Effective hole mass and band gap of crystals of space group Cm

The table lists the effective hole mass and band gap of 9 crystals of space group Cm, calculated with LDA in CP2K 2026.2. Before these calculations, each structure was relaxed with PBEsol. The mean atomic mass is not calculated but follows from the formula. Band gaps calculated with LDA are usually smaller than measured ones.

| crystal | hole mass (mₑ) | band gap (eV) | mean atomic mass (u) |
|---|---|---|---|
| MgZn3Cd2O6 | 0.298 | 0.4 | 45 |
| Al5GaP6 | 0.305 | 1.5 | 33 |
| MgZn6CdO8 | 0.431 | 0.7 | 41 |
| Sc3Al2InN6 | 0.502 | 1.8 | 32 |
| Na2In2Se3S | 0.622 | 1.0 | 68 |
| Al3Ga2BN6 | 0.698 | 3.2 | 26 |
| Na2In2SeS3 | 0.720 | 1.2 | 56 |
| CsRb3Se6 | 1.376 | 0.6 | 86 |
| LaSb3O8 | 2.154 | 1.3 | 53 |

- Of these crystals, Al3Ga2BN6 has the largest band gap, at 3.2 eV, and MgZn3Cd2O6 the smallest band gap, at 0.4 eV.
- A higher mean atomic mass tends to go with a smaller band gap.
- Na2In2Se3S and MgZn3Cd2O6 run against the tendency. Na2In2Se3S has the higher mean atomic mass, 68 u against 45 u, yet the larger band gap, 1.0 eV against 0.4 eV.
- The band gap averages 2.2 eV among the 3 crystals that contain aluminium and 0.9 eV among the others.